# On the mean nearest-neighbour distance, formation energy and density of states near the Fermi level of crystals of three elements

For 10 crystals of three elements, the table gives the mean nearest-neighbour distance, formation energy and density of states near the Fermi level as calculated with PBEsol in VASP 6.6.1.

| crystal | structure | mean nearest-neighbour distance (Å) | formation energy (eV/atom) | DOS within 0.2 eV of the Fermi level (states/eV per atom) |
|---|---|---|---|---|
| TaNbC2 | P4/mmm | 2.2170 | −0.66 | 0.335 |
| NbWSi4 | C2/m | 2.6314 | −0.52 | 0.259 |
| CoNiSe3 | R-3 | 2.3310 | −0.32 | 0.791 |
| Ir3Ru3W2 | P-6m2 | 2.6873 | −0.28 | 0.504 |
| InPt5Pb | P4/mmm | 2.7974 | −0.19 | 0.451 |
| Ni3PtGe4 | Cmmm | 2.5708 | −0.12 | 0.495 |
| Bi2P2S3 | R-3m | 2.6829 | 0.03 | 0.282 |
| FeCo2Pd | P2/m | 2.5466 | 0.07 | 0.886 |
| TlAuBi2 | P4/mmm | 3.3111 | 0.11 | 0.514 |
| Si4GeSn3 | R3m | 2.4887 | 0.16 | 0.181 |

No crystal here exceeds FeCo2Pd in density of states near the Fermi level, and none falls below Si4GeSn3. Between density of states near the Fermi level and mean nearest-neighbour distance, the values in the table reveal no clear connection. Similar densities of states near the Fermi level, 0.504 states/eV per atom and 0.514 states/eV per atom, go with clearly different mean nearest-neighbour distances in Ir3Ru3W2 and TlAuBi2: 2.6873 Å and 3.3111 Å.